This table holds band gap and surface energy of 8 films that contain antimony, all worked out by calculation in the unnamed code with r2SCAN.

| crystal | crystal structure | film | band gap (eV) | surface energy (J/m²) |
|---|---|---|---|---|
| CaSb2O6(11-20) | P-31m | 8.0 Å | 2.363 | 1.50 |
| LiSbO3(11-20) | R-3 | 10.4 Å | 2.845 | 1.45 |
| Li3SbO4(100) | I4/mmm | 8.3 Å | 2.748 | 0.68 |
| ThSbTe(100) | P4/nmm | 4.4 Å | 0.000 | 0.63 |
| Al3SbAs2(11-20) | P3m1 | 4.1 Å | 2.130 | 0.58 |
| AlInSbAs(11-20) | P3m1 | 6.5 Å | 1.046 | 0.57 |
| GaCdSbSe(11-20) | R3m | 10.8 Å | 1.408 | 0.43 |
| AuSbTe(110) | C2/c | 4.2 Å | 0.870 | 0.14 |

The surface energy ranges from 0.14 J/m² for AuSbTe(110) to 1.50 J/m² for CaSb2O6(11-20). A higher surface energy tends to go with a larger band gap, though not in every case. ThSbTe(100) and GaCdSbSe(11-20) are an exception. The surface energy of ThSbTe(100), 0.63 J/m², exceeds that of GaCdSbSe(11-20), 0.43 J/m², yet the band gap of ThSbTe(100) is smaller: 0.000 eV against 1.408 eV. Mean surface energy: 1.21 J/m² for the 3 crystals that contain oxygen, 0.47 J/m² for the rest.